Calculated mean nearest-neighbour distance and density of crystals that contain carbon

For 7 crystals that contain carbon, the mean nearest-neighbour distance and density were calculated with r2SCAN in the unnamed plane-wave code. The results follow. Mean atomic mass is determined by the formula and was not calculated.

| crystal | structure | mean nearest-neighbour distance (Å) | mean atomic mass (u) | density (g/cm³) |
|---|---|---|---|---|
| VWC2 | P-4m2 | 1.9800 | 64.70 | 8.89 |
| VMo7C4 | P3m1 | 2.0835 | 64.22 | 8.69 |
| ZnCo6GeC2 | P4/mmm | 1.9891 | 51.56 | 8.48 |
| TiFe2C | Heusler | 2.3147 | 42.89 | 7.46 |
| YInCO | P6_3mc | 2.2239 | 57.93 | 6.14 |
| V4C3O | Cmmm | 2.0275 | 31.98 | 5.89 |
| ZrAlCN | P4/mmm | 2.2192 | 36.06 | 5.35 |

The highest density in the table belongs to VWC2 (8.89 g/cm³), the lowest to ZrAlCN (5.35 g/cm³). The density and the mean atomic mass broadly increase together across the table. Compare ZnCo6GeC2 and YInCO. The density is higher for ZnCo6GeC2 (8.48 g/cm³) than for YInCO (6.14 g/cm³), while the mean atomic mass is lower for ZnCo6GeC2 (51.56 u) than for YInCO (57.93 u). Density is the mean atomic mass over the volume per atom. The atoms of YInCO are heavier, but its volume per atom, 15.68 Å³, exceeds that of ZnCo6GeC2, 10.10 Å³, by enough to make YInCO the less dense crystal.